## A table of volumes per atom for crystals that contain platinum

We report the volumes per atom of 8 crystals that contain platinum, calculated at the PBE+D4 level with the unnamed plane-wave code. Unlike the other columns, the mean atomic mass follows from the composition.

| crystal | volume per atom (Å³) | mean atomic mass (u) |
|---|---|---|
| PtSn2 (fluorite) | 22.7 | 144.17 |
| Al2Pt (antifluorite) | 17.0 | 83.01 |
| FePt (P4/mmm) | 13.7 | 125.46 |
| PtGe2 (Pnnm) | 17.6 | 113.45 |
| TiPt3 (Cu3Au type) | 15.0 | 158.28 |
| PtS2 (CdI2 type) | 17.7 | 86.40 |
| PtSe2 (CdI2 type) | 19.8 | 117.67 |
| MnPt (P4/mmm) | 14.7 | 125.01 |

Among these crystals, PtSn2 has the largest volume per atom (22.7 Å³) and FePt the smallest (13.7 Å³). We find no clear connection between the volume per atom and the mean atomic mass in this set.